Results for crystals that contain chromium: formation energy and density

I ran PBE calculations in Quantum ESPRESSO for 13 crystals that contain chromium, and the table gives the resulting formation energy and density.

```
crystal            formation energy (eV/atom)  density (g/cm³)
NbCrN (P4/nmm)                          -0.78              7.8
K3CrAgSeO8 (P3m1)                       -1.48              3.4
Mn3CrGe4 (R3)                           -0.08              7.8
ZnCr2Se4 (spinel)                       -0.59              5.4
Cr2AgBiO8 (I-4)                         -1.45              5.9
TiCrCN (Cm)                             -0.77              5.6
TaCr2W2 (I4/mmm)                         0.07             14.6
HfCrWC3 (P3m1)                          -0.24             11.8
LiCrF4 (I4_1/amd)                       -2.57              3.3
KLaCrO4 (Cmmm)                          -2.37              5.2
Cr2WMoN4 (P3m1)                         -0.37              9.9
CrCd2O4 (I4/mmm)                        -1.23              6.8
MnCrSe2 (P4/mmm)                        -0.32              5.7
```

There was a general tendency for a higher density to go with a higher formation energy. This did not hold for NbCrN compared with MnCrSe2. With a higher density of 7.8 g/cm³ against 5.7 g/cm³, NbCrN still had a lower formation energy, -0.78 eV/atom against -0.32 eV/atom.

With PBE, volumes tend to come out a little larger than measured, which makes the densities slightly low.